**Table of maximum atomic spin moments for crystals of space group R-3m**

For 11 crystals of space group R-3m, the table gives the maximum atomic spin moments as calculated with HSE06 in the unnamed plane-wave code. All structures used here had first been relaxed with PBEsol. Only the mean atomic mass comes from the formula. It is not an outcome of the calculations.

| crystal | mean atomic mass (u) | max. spin moment of an atom (μB) |
|---|---|---|
| CrAuS2 | 78 | 2.836 |
| Cs4MoPbCl12 | 70 | 1.388 |
| TaCrN2 | 65 | 2.223 |
| Rb4MoPbCl12 | 59 | 1.388 |
| LiVSe2 | 54 | 1.834 |
| CdCoO2 | 51 | 2.623 |
| K4MoPbCl12 | 49 | 1.385 |
| Cs2LiCoF6 | 45 | 3.234 |
| CoO | 37 | 2.558 |
| SrMnF6 | 32 | 2.670 |
| LiVS2 | 31 | 1.655 |

The table shows no clear relation between maximum atomic spin moment and mean atomic mass. No crystal here exceeds Cs2LiCoF6 in maximum atomic spin moment, and none falls below K4MoPbCl12.